This brief covers 11 crystals of three elements. For each, it gives minimum direct gap and effective electron mass. The values come from WC calculations run in FLEUR. The structures were relaxed beforehand with PBE.

| crystal | structure | minimum direct gap (eV) | electron mass (mₑ) |
|---|---|---|---|
| LaClO | P4/nmm | 3.99 | 0.8 |
| Li2HCl | P4/mbm | 2.91 | 0.5 |
| YAlN2 | R-3m | 2.06 | 0.3 |
| B2TeS2 | I4_1md | 1.75 | 0.9 |
| K2AgSb | Cmcm | 1.34 | 0.4 |
| Sc4GaN5 | C2/m | 1.24 | 0.3 |
| YInN2 | I4_1/amd | 1.21 | 0.2 |
| K2LiSb | Cmcm | 0.92 | 0.2 |
| ZnGeN2 | R-3m | 0.88 | 0.5 |
| Al4Sb3As | P-43m | 0.78 | 0.2 |
| Ge2PbTe3 | P-3m1 | 0.54 | 0.1 |

At the top of the minimum direct gap range is LaClO, with 3.99 eV. At the bottom is Ge2PbTe3, with 0.54 eV. The trend is positive. A larger minimum direct gap usually comes with a larger effective electron mass. The trend fails for YAlN2 and ZnGeN2. By minimum direct gap, YAlN2 is ahead: 2.06 eV against 0.88 eV. By effective electron mass, the result is smaller for YAlN2: 0.3 mₑ against 0.5 mₑ.